Point defects in crystals that contain titanium: substitution energy and maximum gap near the Fermi level

The table lists the substitution energy and maximum gap near the Fermi level of 12 point defects in crystals that contain titanium, calculated with PBEsol in the unnamed plane-wave code.

```
crystal    crystal structure                                                              defect  substitution energy (eV)  max. gap near the Fermi level (eV)
ZrTiSe4                    –                                   Sb-doped, sheet, cell of 36 atoms                     2.113                                 0.3
BaSrTi2O6                R3m                                          Ni-doped, cell of 40 atoms                     8.375                                 0.7
MgTiTa2O8                 P2                                          Ru-doped, cell of 24 atoms                     7.431                                 0.7
TiSiC2                   R3m  Sc-doped, −1% biaxial strain in the (0001) plane, cell of 64 atoms                     1.617                                 1.2
TiO2                I4_1/amd                                          Cu-doped, cell of 54 atoms                    10.089                                 1.5
Ti4Bi2O11               C2/m                                           V-doped, cell of 34 atoms                     2.251                                 1.8
BaTiO3                  P4mm                                          Sr-doped, cell of 40 atoms                    -0.102                                 1.9
NaTi2BiO6                 R3                                          In-doped, cell of 40 atoms                     6.594                                 2.4
ZrTiPb2O6               Pmm2                                          Cl-doped, cell of 40 atoms                     2.772                                 2.5
Hf3TiO8                P-43m                                          Sb-doped, cell of 48 atoms                     6.673                                 2.6
TiZnO3                   R-3                                          Hg-doped, cell of 40 atoms                     2.930                                 2.8
Sr2Ti3O8                C2/m                                          In-doped, cell of 26 atoms                     7.164                                 2.8
```

Knowing the substitution energy tells us little about the maximum gap near the Fermi level here. All defects here are neutral. Their energies assume that atoms are exchanged with the pure elements.